For 10 crystals of three elements, the refractive index at 193 nm, reflectance at 589 nm and extinction coefficient at 193 nm given below were calculated at the r2SCAN (shifted to the DD-r2SCANH gap) level using VASP 6.6.1.

```
crystal                    refractive index at 193 nm  reflectance at 589 nm (%)  extinction coefficient at 193 nm
Bi2TeO6 (Cmce)                                   3.05                       14.7                             0.871
SiGe6O8 (F-43m)                                  2.58                       11.2                             0.878
CaTiO3 (cubic perovskite)                        2.36                       14.7                             1.788
SrBi2O6 (P-31m)                                  2.06                       10.8                             0.518
SiSn6O8 (F-43m)                                  2.01                       14.7                             1.705
SrTiO3 (cubic perovskite)                        2.01                       15.0                             1.555
CdGeP2 (I-42d)                                   1.85                       33.9                             2.593
MgSiO3 (Cmcm)                                    1.74                        6.0                             0.000
CsCdF3 (cubic perovskite)                        1.54                        3.6                             0.000
KCdF3 (cubic perovskite)                         1.41                        2.3                             0.000
```

Crystals with a higher reflectance at 589 nm tend to have a higher extinction coefficient at 193 nm as well. The tendency does not hold for SrTiO3 compared with CaTiO3. Although the reflectance at 589 nm of SrTiO3 is higher, 15.0 % as opposed to 14.7 %, its extinction coefficient at 193 nm of 1.555 is lower than the 1.788 of CaTiO3.